We calculated the density and mean nearest-neighbour distance of 13 crystals of space group Cm with PBE in CP2K 2026.2. The results are collected in the table.

```
crystal       density (g/cm³)  mean nearest-neighbour distance (Å)
Al4AsP3                 2.655                                 2.39
YNb                     6.108                                 2.92
Al3In3Sb4As2            4.743                                 2.66
Al4Co3                  5.168                                 2.41
La2TaAsO8               6.918                                 1.99
TaNbSb2                 9.880                                 2.81
Al3Ga2Sb3As2            4.421                                 2.57
CuAgGeS3                4.474                                 2.32
Si10GeC                 2.697                                 2.23
TaBi2SbO8               8.226                                 2.05
Ge2Sb2Te5               5.745                                 2.83
Nb2B2SO7                4.636                                 1.61
KNaPt4Se3S3             6.693                                 2.52
```

Within this set, knowing the density of a crystal says little about its mean nearest-neighbour distance.